## Results for crystals that contain molybdenum: shortest interatomic distance and density

The table below lists the shortest interatomic distance and density of 15 crystals that contain molybdenum, all calculated with PBEsol in the unnamed code.

| crystal | shortest distance (Å) | density (g/cm³) |
|---|---|---|
| K3MoF6 (Fm-3m) | 2.04 | 3.0 |
| Be12Mo (I4/mmm) | 2.09 | 3.1 |
| MoP2 (Cmc2_1) | 2.16 | 6.1 |
| GaMo4S8 (F-43m) | 2.28 | 5.2 |
| Mo6PbS8 (R-3) | 2.37 | 6.3 |
| MoS2 (P6_3/mmc) | 2.38 | 5.4 |
| Mo5Si3 (I4/mcm) | 2.44 | 8.3 |
| Mo3Ge (Pm-3n) | 2.45 | 10.1 |
| MoSe2 (2H-MoS2 type) | 2.50 | 7.6 |
| Mo3Se4 (R-3) | 2.52 | 6.9 |
| MoS2 (fluorite) | 2.53 | 5.3 |
| MoP (CsCl type) | 2.58 | 8.0 |
| Mo3Te4 (R-3) | 2.67 | 7.7 |
| MoTe2 (2H-MoS2 type) | 2.69 | 8.6 |
| MoTe2 (Fm-3m) | 2.84 | 8.3 |

Of the crystals in the table, Mo3Ge had the highest density (10.1 g/cm³) and K3MoF6 the lowest density (3.0 g/cm³). A larger shortest interatomic distance tended to go with a higher density in this table.

Against this tendency, the density of Mo3Te4 (7.7 g/cm³) was lower than that of Mo3Ge (10.1 g/cm³), even though Mo3Te4 had the larger shortest interatomic distance (2.67 Å against 2.45 Å). For the 3 crystals that contain tellurium, the mean density came to 8.2 g/cm³. For the remaining crystals it came to 6.3 g/cm³.